### Table of distance to the site's neighbours, density of states near the Fermi level and change in volume per atom for point defects in crystals that contain tungsten

We calculated the distance to the site's neighbours, density of states near the Fermi level and change in volume per atom of 6 point defects in crystals that contain tungsten with r2SCAN, using the unnamed code, and the results are given below.

```
crystal	crystal structure	defect	mean distance to neighbours (Å)	DOS within 0.4 eV of the Fermi level (states/eV per atom)	change in volume (%)
WP2	Cmc2_1	Sn-doped, cell of 36 atoms	2.4075	0.206	1.788
WSi2	I4/mmm	Ir-doped, cell of 27 atoms	2.6260	0.319	1.448
WMoSi2Ge2	Amm2	Zr-doped, cell of 36 atoms	2.7205	0.225	1.713
Ta2NbW5	P2/m	12.5% Hf	2.8262	0.592	0.501
WMo	CsCl type	12.5% Pb	2.8347	0.510	2.633
W	bcc	Bi-doped, cell of 32 atoms	2.8388	0.446	1.156
```

The density of states near the Fermi level ranged from 0.206 states/eV per atom for Sn-doped WP2 to 0.592 states/eV per atom for Ta2NbW5 with 12.5% Hf. Crystals with a higher density of states near the Fermi level mostly had a larger distance to the site's neighbours as well. This did not hold for Ta2NbW5 with 12.5% Hf and Bi-doped W. Ta2NbW5 with 12.5% Hf had a higher density of states near the Fermi level (0.592 states/eV per atom, against 0.446 states/eV per atom for Bi-doped W), and yet its distance to the site's neighbours was smaller: 2.8262 Å against 2.8388 Å.